The table below lists the outward shift of the neighbours, maximum shift of a host atom and defect formation energy of 11 point defects in crystals that contain tantalum, all calculated with LDA in VASP.

```
crystal     crystal structure                                                                                      defect  mean outward shift of neighbours (Å)  max. shift of a host atom (Å)  defect formation energy (eV)
TaNbO5                     Pm                                                  O vacancy (next to 2 Nb), cell of 27 atoms                                   0.1                          0.274                           5.4
Ta3Sn                   Pm-3n                                                         Ta-on-Sn antisite, cell of 32 atoms                                   0.0                          0.032                          -0.1
TaAlSi2O8               I-4m2                                           Al-on-Si antisite (site 2 of 2), cell of 24 atoms                                   0.1                          0.096                           2.8
TaCo3CuW                  R3m                                                          Cu-on-W antisite, cell of 24 atoms                                   0.0                          0.163                           0.1
TaNbRu6                P4/mmm                                        Ru vacancy (next to 4 Nb and 8 Ru), cell of 31 atoms                                   0.0                          0.037                           2.5
TiTaAl6                  Cmmm  Ti-on-Al antisite (site 3 of 3), +1.5% biaxial strain in the (001) plane, cell of 32 atoms                                   0.0                          0.052                           0.4
TaNbC                    P2/m                                                                Nb vacancy, cell of 23 atoms                                   0.1                          0.085                           5.2
LaYTa2O8                   C2                                                   O vacancy (site 4 of 4), cell of 23 atoms                                  -0.1                          0.283                           7.0
Li2TaNbO6                  R3                                                                Nb vacancy, cell of 39 atoms                                   0.3                          0.603                          18.9
Ta6CN2                   P312                                                   N vacancy (site 2 of 2), cell of 26 atoms                                   0.0                          0.036                           4.5
ZrHfTa2Si4               Pmm2                                           Hf-on-Ta antisite (site 1 of 2), cell of 32 atoms                                   0.0                          0.074                          -0.3
```

Next, compare maximum shift of a host atom and defect formation energy. In this table, a larger maximum shift of a host atom usually goes along with a higher defect formation energy. Looking closely, the Cu-on-W antisite in TaCo3CuW and the N vacancy in Ta6CN2 do not fit the pattern. The maximum shift of a host atom is 0.163 Å for the Cu-on-W antisite in TaCo3CuW and 0.036 Å for the N vacancy in Ta6CN2, while the defect formation energy is 0.1 eV for the Cu-on-W antisite in TaCo3CuW and 4.5 eV for the N vacancy in Ta6CN2, so the defect formation energy of the Cu-on-W antisite in TaCo3CuW is lower.